Computed effective hole mass, minimum direct gap, effective electron mass and density for crystals of space group P3m1

This entry collects 9 crystals of space group P3m1. For each one I list the effective hole mass, minimum direct gap, effective electron mass and density, calculated in SIESTA at the vdW-DF-cx level.

```
crystal	hole mass (mₑ)	minimum direct gap (eV)	electron mass (mₑ)	density (g/cm³)
MgZn3S4	0.49	2.3	0.2	3.467
MgZnSe2	0.37	1.7	0.1	4.080
MgZn3Se4	0.31	1.5	0.1	4.565
Hf3Se2S4	0.30	1.3	0.5	6.702
MgZn3Te4	0.25	1.3	0.1	4.944
BeCdSeS	0.36	1.0	0.2	4.694
Zn6Te5Se	0.25	1.0	0.1	5.596
Ga3InSe3S	0.19	0.6	0.1	4.910
GaIn3Se3S	0.12	0.3	0.1	5.157
```

I get the lowest density for MgZn3S4 (3.467 g/cm³) and the highest density for Hf3Se2S4 (6.702 g/cm³). Where the density is higher, the effective hole mass is usually smaller. The rule is not strict. Hf3Se2S4 and Ga3InSe3S do not fit the trend: density 6.702 g/cm³ against 4.910 g/cm³, yet effective hole mass 0.30 mₑ against 0.19 mₑ, so the effective hole mass of Hf3Se2S4 is larger. Taking only the 4 crystals that contain magnesium, I get a mean density of 4.264 g/cm³. The others give 5.412 g/cm³. In MgZn3S4 3.467 g/cm³, MgZn3Se4 4.565 g/cm³, MgZn3Te4 4.944 g/cm³, where only one element changes down a group, the density increases every time.